## Worked example on crystals that contain fluorine: volume per atom and formation energy

The values in the table were not taken from experiment but calculated with PBEsol in Quantum ESPRESSO: they gave the volume per atom and formation energy of 16 crystals that contain fluorine. We obtained the mean atomic mass from the formula of each crystal, not from the calculations.

```
crystal                    volume per atom (Å³)  formation energy (eV/atom)  mean atomic mass (u)
Li4NF (I4_1/a)                              9.6                      −1.262                    10
Ni2NF (P-4m2)                              10.0                      −0.455                    38
NaZnHF2 (Pmmm)                             11.0                      −1.656                    25
LiNbF3 (R-3c)                              11.2                      −2.058                    31
LiAlF4 (P-43m)                             11.9                      −3.243                    18
BaSiF6 (R-3m)                              13.0                      −3.632                    35
BaCuF3 (cubic perovskite)                  14.8                      −2.501                    52
Hg3PbF8 (Pm-3m)                            14.8                      −1.648                    80
ScH2F (P4/mmm)                             15.0                      −1.446                    16
CsRbNaScF6 (P4_2/mmc)                      16.4                      −3.337                    40
Cu5Br4F (I4/mmm)                           17.8                      −0.257                    66
BaAgF3 (cubic perovskite)                  18.1                      −2.325                    60
TaSF2 (P4/mmm)                             19.1                      −2.020                    63
BaHF (half-Heusler)                        19.8                      −2.207                    52
Cs3NaF4 (Pm-3m)                            24.1                      −2.558                    62
Cs2TeBrF6 (Fm-3m)                          24.5                      −2.057                    59
```

On the whole, the volume per atom was larger where the mean atomic mass was higher. One exception was Hg3PbF8. Its mean atomic mass of 80 u was higher than the 52 u of BaHF, but its volume per atom of 14.8 Å³ was smaller than the 19.8 Å³ of BaHF. The volume per atom was largest for Cs2TeBrF6 and smallest for Li4NF, with values of 24.5 Å³ and 9.6 Å³. For the 3 entries that contain caesium, the mean volume per atom came to 21.7 Å³, whereas the other entries gave 14.3 Å³.